### Effective electron mass and minimum direct gap for a set of crystals that contain oxygen

The table lists the effective electron mass and minimum direct gap of 13 crystals that contain oxygen, calculated with PBEsol in GPAW 26.7.0. The mean atomic mass in the table is taken from the chemical formula, not from the calculations.

\begin{tabular}{lrrr}
\hline
crystal & electron mass (mₑ) & mean atomic mass (u) & minimum direct gap (eV) \\
\hline
Ba4NaBi3O (I4/mcm) & 0.43 & 135 & 0.7 \\
Ba4As2O (I4/mmm) & 0.19 & 102 & 0.6 \\
BaHfSb2O8 (P-3m1) & 0.42 & 57 & 2.6 \\
Ta3NbO10 (Amm2) & 0.86 & 57 & 2.7 \\
Sr3Hf2TiO9 (P4/mmm) & 0.67 & 54 & 2.1 \\
LiBiO3 (R-3c) & 0.47 & 53 & 0.6 \\
NaInI2O6 (Pc) & 1.01 & 49 & 1.1 \\
GeSnO4 (C2) & 0.50 & 43 & 2.5 \\
Sr2ScNbO6 (Amm2) & 1.14 & 41 & 1.7 \\
Zr3SiO8 (P2/m) & 0.68 & 36 & 2.6 \\
MnCr2O4 (I4\_1md) & 1.13 & 32 & 1.1 \\
ZrSiO4 (C2) & 0.67 & 31 & 5.0 \\
TiSiO4 (I4\_1md) & 1.86 & 23 & 1.6 \\
\hline
\end{tabular}

TiSiO4 shows the largest effective electron mass, 1.86 mₑ, while Ba4As2O shows the smallest effective electron mass, 0.19 mₑ. Where the mean atomic mass is higher, the effective electron mass is usually smaller. Ta3NbO10 and GeSnO4 run against this tendency: Ta3NbO10 has the higher mean atomic mass (57 u against 43 u), yet its effective electron mass is larger (0.86 mₑ against 0.50 mₑ).